Calculations with PBEsol in GPAW 26.7.0 give the density and lattice parameter a shown here. The set holds 9 crystals of space group P6_3/mmc that contain beryllium. Unlike the other values, the mean atomic mass is not computed. It is read off the formula.

| crystal | density (g/cm³) | a (Å) | mean atomic mass (u) |
|---|---|---|---|
| Be2Ru | 7.0 | 4.317 | 39.7 |
| NaBeBi | 5.5 | 4.252 | 80.3 |
| KBeSb | 3.5 | 4.184 | 56.6 |
| Be2Fe | 4.9 | 4.155 | 24.6 |
| NaBeSb | 3.8 | 4.134 | 51.3 |
| MnBe2 | 4.9 | 4.127 | 24.3 |
| NaBeAs | 3.2 | 3.815 | 35.6 |
| HfBeSi | 8.6 | 3.697 | 71.9 |
| TaBeSi | 9.5 | 3.664 | 72.7 |

Lattice parameter a spans from 3.664 Å for TaBeSi to 4.317 Å for Be2Ru. So Be2Ru has the largest lattice parameter a and TaBeSi the smallest lattice parameter a. Density and lattice parameter a do not follow each other in any clear way in this set. Here is a group series: NaBeAs 3.815 Å, NaBeSb 4.134 Å, NaBeBi 4.252 Å. The lattice parameter a increases from each crystal to the next.